Elemental crystals and their Grüneisen parameter, linear thermal expansion coefficient at 300 K and elastic constant C12

This table holds the Grüneisen parameter, linear thermal expansion coefficient at 300 K and elastic constant C12 of 9 elemental crystals. The numbers come from PET-OMAD-S calculations run in UPET 0.3.1.

| crystal | structure | Grüneisen parameter at 300 K | linear thermal expansion at 300 K (×10⁻⁶/K) | C12 (GPa) |
|---|---|---|---|---|
| Sr | bcc | 1.381 | 32 | 9.59 |
| Cu | fcc | 2.082 | 16 | 135.49 |
| Mn | fcc | 2.914 | 13 | 256.52 |
| Ag | hcp | 1.765 | 12 | 89.48 |
| Tc | hcp | 2.452 | 8 | 230.76 |
| Ir | fcc | 2.847 | 7 | 240.90 |
| Zr | hcp | 0.981 | 7 | 66.40 |
| Y | hcp | 0.551 | 7 | 19.66 |
| Mo | bcc | 1.703 | 6 | 175.31 |

As a rule, a higher elastic constant C12 comes with a larger Grüneisen parameter. There may be exceptions. Compare Zr (elastic constant C12 66.40 GPa, Grüneisen parameter 0.981) with Sr (elastic constant C12 9.59 GPa, Grüneisen parameter 1.381). Zr has the higher elastic constant C12, yet the smaller Grüneisen parameter. Split the table into two groups. The 3 crystals that have the fcc structure have a mean elastic constant C12 of 210.97 GPa. The rest have a mean of 98.53 GPa.